For 12 crystals that contain oxygen, we calculated the volume per atom and density with PBE, using the unnamed code, and the results are collected in the table below. The column for mean atomic mass is derived from each formula and does not depend on the calculations.

| crystal | structure | volume per atom (Å³) | mean atomic mass (u) | density (g/cm³) |
|---|---|---|---|---|
| Al8O11 | P1 | 9.16 | 20.62 | 3.7 |
| Mg2O5 | P-3m1 | 10.62 | 18.37 | 2.9 |
| Ga2SnO4 | P6_322 | 15.38 | 46.02 | 5.0 |
| CdTeO4 | P6/mmm | 16.06 | 50.67 | 5.2 |
| SiGe3O8 | P-4 | 16.27 | 31.16 | 3.2 |
| La2NbO3 | P-4m2 | 16.83 | 69.79 | 6.9 |
| As3O2 | Cmmm | 17.54 | 51.35 | 4.9 |
| Cd3O | P-3m1 | 18.49 | 88.31 | 7.9 |
| Cd3O | R32 | 19.63 | 88.31 | 7.5 |
| Ag3IO | Pm-3m | 20.22 | 93.30 | 7.7 |
| Cd3O2 | P6/mmm | 21.39 | 73.85 | 5.7 |
| SrAlO | P4/nmm | 22.24 | 43.53 | 3.2 |

The mean atomic mass and the volume per atom largely move together, so a higher mean atomic mass mostly comes with a larger volume per atom. An exception is La2NbO3: its mean atomic mass is higher than that of SrAlO (69.79 u against 43.53 u), yet its volume per atom is smaller (16.83 Å³ against 22.24 Å³). Another case that runs against the trend involves Ga2SnO4 and SiGe3O8. Although the mean atomic mass of Ga2SnO4 is higher (46.02 u versus 31.16 u), its volume per atom (15.38 Å³) is smaller than that of SiGe3O8 (16.27 Å³). Among these crystals, SrAlO has the largest volume per atom at 22.24 Å³, while Al8O11 has the smallest at 9.16 Å³.